Table of electron affinity, ionisation energy and minimum direct gap, single layers

The table lists electron affinity, ionisation energy and minimum direct gap for 7 single layers, calculated with BLYP in Quantum ESPRESSO. The crystal structures used here had been relaxed with PBE.

```json
[
  {"crystal": "Hf3TeS5", "electron affinity (eV)": 4.684, "ionisation energy (eV)": 5.634, "minimum direct gap (eV)": 1.431},
  {"crystal": "PtSnSe4", "electron affinity (eV)": 4.431, "ionisation energy (eV)": 5.286, "minimum direct gap (eV)": 1.218},
  {"crystal": "Sb2S3", "electron affinity (eV)": 4.916, "ionisation energy (eV)": 5.727, "minimum direct gap (eV)": 1.157},
  {"crystal": "Sn2Se3S", "electron affinity (eV)": 5.125, "ionisation energy (eV)": 5.889, "minimum direct gap (eV)": 0.843},
  {"crystal": "ZrSnS4", "electron affinity (eV)": 6.079, "ionisation energy (eV)": 6.366, "minimum direct gap (eV)": 0.792},
  {"crystal": "ZrPtSe4", "electron affinity (eV)": 4.718, "ionisation energy (eV)": 4.963, "minimum direct gap (eV)": 0.679},
  {"crystal": "GeSnSe2S2", "electron affinity (eV)": 5.474, "ionisation energy (eV)": 5.876, "minimum direct gap (eV)": 0.621}
]
```

Hf3TeS5 has the largest minimum direct gap, 1.431 eV. GeSnSe2S2 has the smallest, 0.621 eV. As a rule, the electron affinity is smaller in crystals whose minimum direct gap is larger. An exception: Sn2Se3S has a larger minimum direct gap than ZrPtSe4 (0.843 eV, 0.679 eV), while its electron affinity of 5.125 eV is larger than the 4.718 eV of ZrPtSe4. Averaged over the 4 crystals that contain selenium, minimum direct gap is 0.840 eV. Over the remaining crystals it is 1.127 eV.